Computed mean nearest-neighbour distance, formation energy and density of states near the Fermi level for a set of crystals that contain iridium

Each row gives the calculated mean nearest-neighbour distance, formation energy and density of states near the Fermi level for one of 10 crystals that contain iridium. The calculations used LDA, run in SIESTA 5.4.2.

| crystal | structure | mean nearest-neighbour distance (Å) | formation energy (eV/atom) | DOS within 0.2 eV of the Fermi level (states/eV per atom) |
|---|---|---|---|---|
| PtIrSiGe | Pmn2_1 | 2.43 | -0.5684 | 0.15 |
| FeIr2Sn | Heusler | 2.68 | 0.1331 | 1.49 |
| Pt3IrSi4 | Pm | 2.40 | -0.7510 | 0.23 |
| CdCoIrSi | P4mm | 2.47 | -0.3454 | 0.54 |
| Al7Ir | Cmmm | 2.71 | -0.2396 | 0.32 |
| Ir3Ru3W2 | P-6m2 | 2.67 | -0.2898 | 0.50 |
| Rh2Ir | Immm | 2.65 | -0.0219 | 1.07 |
| Mn6NiIr | P4/mmm | 2.43 | -0.0616 | 1.30 |
| TaIr5 | C2/m | 2.70 | -0.3700 | 0.84 |
| TaIrSi2 | Pmc2_1 | 2.40 | -0.3647 | 0.32 |

- A higher formation energy generally goes with a higher density of states near the Fermi level.
- An exception is Al7Ir. With a higher formation energy than TaIr5 (-0.2396 eV/atom and -0.3700 eV/atom), it has the lower density of states near the Fermi level (0.32 states/eV per atom and 0.84 states/eV per atom).
- The highest formation energy in the table belongs to FeIr2Sn (0.1331 eV/atom), the lowest to Pt3IrSi4 (-0.7510 eV/atom).